Outward shift of the neighbours and maximum shift of a host atom of point defects in crystals that contain arsenic

Here we have 14 point defects in crystals that contain arsenic, and for each one the table lists the outward shift of the neighbours and maximum shift of a host atom, all calculated with PBEsol in GPAW 26.7.0.

| crystal | crystal structure | defect | mean outward shift of neighbours (Å) | max. shift of a host atom (Å) |
|---|---|---|---|---|
| AlGa2As3 | I-4m2 | Ga-on-Al antisite, cell of 30 atoms | 0.0 | 0.005 |
| Ca3AsCl3 | Pm-3m | Cl-on-As antisite, cell of 28 atoms | 0.1 | 0.082 |
| GaInAs2 | R3m | Ga-on-As antisite (next to 1 Ga and 3 In), cell of 28 atoms | 0.0 | 0.108 |
| GaAs | zinc blende | As-on-Ga antisite, cell of 32 atoms | 0.1 | 0.120 |
| Al6As5P | Pm | As-on-Al antisite (site 5 of 6), cell of 24 atoms | 0.1 | 0.121 |
| KZn4As3 | P4/mmm | Zn-on-As antisite (8-fold site), cell of 32 atoms | -0.1 | 0.140 |
| Ga3AlAs4 | Amm2 | As-on-Ga antisite (site 2 of 2), cell of 32 atoms | 0.1 | 0.143 |
| ZrHfAs4 | Pmn2_1 | Zr vacancy, cell of 23 atoms | 0.0 | 0.202 |
| Al3AsP2 | P3m1 | Al-on-P antisite (site 2 of 2), −1.2% biaxial strain in the (0001) plane, cell of 24 atoms | 0.2 | 0.258 |
| AlGa4As5 | I-4 | As vacancy (next to 4 Ga), cell of 39 atoms | -0.3 | 0.286 |
| In2AsP | P-4m2 | P vacancy, cell of 31 atoms | -0.3 | 0.289 |
| In3As2P | P3m1 | In vacancy (next to 3 As and 1 P), cell of 23 atoms | -0.3 | 0.341 |
| Ga3Sb2As | P3m1 | Ga vacancy (next to 4 Sb), cell of 23 atoms | -0.4 | 0.401 |
| Ga2SbAs | P-4m2 | Sb vacancy, cell of 31 atoms | -0.5 | 0.704 |

Broadly, crystals with a larger maximum shift of a host atom have a smaller outward shift of the neighbours, though not every pair follows this. Take the Al-on-P antisite in Al3AsP2 and the Ga-on-Al antisite in AlGa2As3, though. The maximum shift of a host atom of the Al-on-P antisite in Al3AsP2 is larger, 0.258 Å to 0.005 Å, but its outward shift of the neighbours, at 0.2 Å, is larger than the 0.0 Å of the Ga-on-Al antisite in AlGa2As3. Nothing in the table has a maximum shift of a host atom above that of the Sb vacancy in Ga2SbAs, 0.704 Å, or below that of the Ga-on-Al antisite in AlGa2As3, 0.005 Å.